Calculations with PBEsol in the unnamed code were carried out for 10 films with (11-20) faces that contain tellurium, and the resulting band gap, mean nearest-neighbour distance and work function are collected in the table.

| crystal | crystal structure | film | band gap (eV) | mean nearest-neighbour distance (Å) | work function (eV) |
|---|---|---|---|---|---|
| PtTeSe(11-20) | P3m1 | 7.8 Å | 0.0 | 2.51 | 5.055 |
| Cr2Te3(11-20) | R-3 | 6.8 Å | 0.0 | 2.62 | 4.912 |
| RhTe2(11-20) | CdI2 type | 9.8 Å | 0.0 | 2.56 | 4.866 |
| PdTe2(11-20) | CdI2 type | 10.1 Å | 0.0 | 2.62 | 4.779 |
| SnTeSe(11-20) | P3m1 | 4.1 Å | 0.0 | 2.74 | 4.744 |
| NiTe(11-20) | NiAs type | 9.9 Å | 0.0 | 2.53 | 4.638 |
| GaInTe2(11-20) | R-3m | 6.3 Å | 0.0 | 2.80 | 4.362 |
| PbTe(11-20) | – | 11 Å, Pb at the surface | 0.0 | 3.14 | 4.326 |
| CrTe(11-20) | NiAs type | 8.1 Å | 0.0 | 2.69 | 4.304 |
| ScTe(11-20) | NiAs type | 18.2 Å | 0.0 | 2.87 | 3.435 |

In terms of mean nearest-neighbour distance, PbTe(11-20) comes out on top with 3.14 Å, and PtTeSe(11-20) at the bottom with 2.51 Å. A larger work function mostly goes together with a smaller mean nearest-neighbour distance in this table. A counterexample is given by Cr2Te3(11-20) and NiTe(11-20). Although Cr2Te3(11-20) has the larger work function (4.912 eV against 4.638 eV), a larger mean nearest-neighbour distance is obtained for it (2.62 Å against 2.53 Å).